Ionisation energy and band gap of films with (100) faces

This table lists the ionisation energy and band gap of 9 films with (100) faces. The values were calculated with optB88-vdW in SIESTA 5.4.2. The structures used here come from an earlier relaxation with r2SCAN.

```
crystal             crystal structure             film  ionisation energy (eV)  band gap (eV)
LiC(100)                         Immm            9.1 Å                     6.1           3.36
AlGa4As5(100)                    Imm2            4.0 Å                     5.3           1.79
AlGa2Sb3(100)                    Imm2            6.5 Å                     4.7           0.18
Mg2Cd2HgTeSe4(100)                 C2            9.7 Å                     6.0           1.14
Ge(100)                      P4_32_12  8.9 Å, H-capped                     5.1           1.16
Sr2TiSnO6(100)                 P4/mbm            5.7 Å                     5.4           2.70
AlIn2As3(100)                   I-4m2            4.2 Å                     5.2           1.69
YClO(100)                      P4/nmm            5.8 Å                     6.1           3.85
LaZnSbO(100)                   P4/nmm            6.3 Å                     2.8           0.28
```

YClO(100) has a band gap of 3.85 eV. This is the largest band gap in the table. AlGa2Sb3(100) has the smallest band gap, at 0.18 eV. In most cases, a larger band gap goes with a higher ionisation energy. One exception can be seen when AlGa4As5(100) is compared with Mg2Cd2HgTeSe4(100). AlGa4As5(100) has the larger band gap, 1.79 eV against 1.14 eV. But its ionisation energy is lower, 5.3 eV against 6.0 eV.